Band gap and volume per atom of crystals of space group Cmcm

The table holds calculated band gap and volume per atom of 8 crystals of space group Cmcm. Method: LAK. Program: VASP. Unlike the other values, the mean atomic mass is fixed by the formula.

```
crystal    mean atomic mass (u)  band gap (eV)  volume per atom (Å³)
WSiGe                        95          0.000                14.399
BiPSe4                       93          0.892                32.807
MgHf2O5                      58          5.426                13.281
BiPO4                        51          4.413                13.584
BaCaTi2O6                    37          2.414                12.406
SrCaTi2O6                    32          2.588                11.866
MgSiO3                       20          6.193                 8.168
Li4GeO4                      18          4.984                 9.742
```

MgSiO3 has the largest band gap in the table, 6.193 eV. The smallest band gap belongs to WSiGe, with 0.000 eV. Crystals with a larger volume per atom mostly have a smaller band gap. MgHf2O5 does not follow this. Its volume per atom is larger than that of SrCaTi2O6, 13.281 Å³ against 11.866 Å³. Yet its band gap is larger: 5.426 eV against 2.588 eV.